# Mean nearest-neighbour distance, density of states near the Fermi level and density of crystals that contain sulfur

Below, 9 crystals that contain sulfur are listed together with their mean nearest-neighbour distance, density of states near the Fermi level and density. All values were computed in VASP with PBEsol.

```
crystal             mean nearest-neighbour distance (Å)  DOS within 0.2 eV of the Fermi level (states/eV per atom)  density (g/cm³)
CuGeTeS (R3m)                                     2.577                                                      0.400              6.5
LiNiSe2S2 (P2/m)                                  2.276                                                      0.552              4.6
Li6CS (P-6m2)                                     2.151                                                      0.108              1.5
HgPbTeS (Pmm2)                                    2.747                                                      0.092              8.1
NbPbS2 (P6_3/mmc)                                 2.567                                                      0.320              7.1
SrHg4S5 (R-3m)                                    2.767                                                      0.308              8.1
CdSnTeS (P4/mmm)                                  2.849                                                      0.181              6.3
SrTi2SnS6 (P4/mmm)                                2.540                                                      0.290              4.0
Ag2SnPbS4 (C2/m)                                  2.671                                                      0.217              6.9
```

A similar mean nearest-neighbour distance does not imply a similar density: NbPbS2 and SrTi2SnS6 agree closely in mean nearest-neighbour distance (2.567 Å and 2.540 Å), yet their densities are 7.1 g/cm³ and 4.0 g/cm³. Mean nearest-neighbour distance and density are positively correlated in this set: crystals whose mean nearest-neighbour distance is larger mostly have a higher density. This does not apply to every pair. CdSnTeS has a larger mean nearest-neighbour distance than NbPbS2 (2.849 Å and 2.567 Å) and nevertheless a lower density (6.3 g/cm³ and 7.1 g/cm³). The mean density is 7.4 g/cm³ for the 3 crystals that contain lead and 5.2 g/cm³ for all other crystals in the table.